# Computed volume per atom and Debye temperature of crystals of space group P3m1

Calculations with MACE-MPA-0, performed in MACE, yield the volume per atom and Debye temperature of the 11 crystals of space group P3m1 listed below.

```
crystal,volume per atom (Å³),elastic Debye temperature (K)
NbSi3C4,11.59,700.9
HfVN2,10.26,511.1
CaTiSO2,14.17,455.1
Co3Cu2Pd,12.18,419.2
NbVN,12.06,375.9
Al3InAs2N2,17.58,332.1
FeNi2Ir3Si3,14.03,262.9
Al2InSb3,31.83,225.8
In6SbAs5,30.78,200.8
Ge2Sn2Pb3C3,22.15,157.1
CuAgAu4Sn6,23.16,144.7
```

Crystals with a higher Debye temperature tend to have a smaller volume per atom. Of CaTiSO2 and NbVN, it is CaTiSO2 that has the higher Debye temperature (455.1 K, against 375.9 K for NbVN). Its volume per atom, however, is larger: 14.17 Å³ against 12.06 Å³.

The tendency is also violated by Al2InSb3 relative to Ge2Sn2Pb3C3. With 225.8 K, the Debye temperature of Al2InSb3 is higher than the 157.1 K of Ge2Sn2Pb3C3, whereas the volume per atom of Al2InSb3 is larger, at 31.83 Å³ against 22.15 Å³. A mean volume per atom of 26.73 Å³ is found for the 3 crystals that contain indium, and one of 14.95 Å³ for the rest.